The following table holds results for 16 point defects in crystals that contain phosphorus, namely their defect formation energy and maximum shift of a host atom. These were computed with MACE-MPA-0 in MACE.

```
crystal    crystal structure                                                                      defect  defect formation energy (eV)  max. shift of a host atom (Å)
Sr2Au2AsP              P-6m2                                          P-on-As antisite, cell of 24 atoms                           0.0                           0.09
NaCdP                 P6_3mc                                            P interstitial, cell of 25 atoms                           0.6                           0.38
Ga2PN                   P3m1                                  Ga vacancy (next to 1 N), cell of 35 atoms                           2.0                           0.44
B6P                     R-3m                                           B-on-P antisite, cell of 28 atoms                           1.9                           0.12
LaFe4P12                Im-3                                         La-on-Fe antisite, cell of 34 atoms                           3.3                           0.87
Al7AsP6                   Cm                                  Al vacancy (site 3 of 7), cell of 41 atoms                           3.6                           0.12
AlGa2SbP2               P3m1                                         Sb-on-Al antisite, cell of 24 atoms                           2.1                           0.23
AlPO4                    I-4  Cu interstitial, −1.5% biaxial strain in the (001) plane, cell of 49 atoms                           2.1                           0.21
WP                   WC type                                            C interstitial, cell of 37 atoms                           3.3                           0.14
AlP              zinc blende                                            H interstitial, cell of 55 atoms                           1.5                           0.83
Ca3PI3                 Pm-3m                                           I-on-P antisite, cell of 28 atoms                          −1.1                           0.40
In2SbP                   R3m                         In vacancy (next to 1 P and 3 Sb), cell of 31 atoms                           1.3                           0.44
Al5As2P3                 R3m                           Al-on-As antisite (site 2 of 2), cell of 30 atoms                           2.7                           0.11
AlIn4As4P                 Cm                                           Ar interstitial, cell of 31 atoms                           1.5                           0.06
NiSi3P4                I-42m                                  Si vacancy (site 1 of 2), cell of 31 atoms                           0.6                           0.18
Al2AsP                  R-3m                                                Al vacancy, cell of 51 atoms                           1.6                           0.18
```

The values in the table do not show any clear tendency linking the maximum shift of a host atom with the defect formation energy. The defect energies are given for neutral defects, with atoms exchanged with the pure elements.